The values in the table below are the electron affinity and minimum direct gap of 10 films that contain nitrogen, calculated with PW91 using SIESTA 5.4.2. The crystal structures themselves had been relaxed beforehand with PBEsol.

\begin{tabular}{lrrrr}
\hline
crystal & crystal structure & film & electron affinity (eV) & minimum direct gap (eV) \\
\hline
Ge3N4(0001) & P6\_3/m & 4.6 Å & 5.609 & 0.38 \\
CdGeN2(11-20) & P3m1 & 6.6 Å & 4.806 & 0.28 \\
B2PN(11-20) & R3m & 8.7 Å & 4.591 & 0.98 \\
GaInN2(010) & Cm & 5.0 Å & 4.580 & 0.68 \\
AlIn2N3(100) & Cmc2\_1 & 10.2 Å & 4.122 & 0.98 \\
AlGa2P2N(100) & Imm2 & 3.6 Å & 3.967 & 1.13 \\
Si2N2O(010) & Cmc2\_1 & 5.5 Å & 3.715 & 2.82 \\
Sc3Ga2N5(100) & C2/m & 9.0 Å & 3.174 & 0.94 \\
Ga2AsN(11-20) & P3m1 & 3.6 Å & 3.167 & 2.06 \\
YSc2InN4(100) & I-4m2 & 11.6 Å & 2.499 & 1.00 \\
\hline
\end{tabular}

The largest minimum direct gap belongs to Si2N2O(010) and the smallest minimum direct gap belongs to CdGeN2(11-20), with values of 2.82 eV and 0.28 eV. The minimum direct gap and the electron affinity broadly run against each other here, so that a larger minimum direct gap usually comes with a smaller electron affinity. Not every pair fits, though. Si2N2O(010) has a minimum direct gap of 2.82 eV and YSc2InN4(100) one of 1.00 eV, so Si2N2O(010) is the one with the larger minimum direct gap, and still its electron affinity of 3.715 eV is larger than the 2.499 eV of YSc2InN4(100).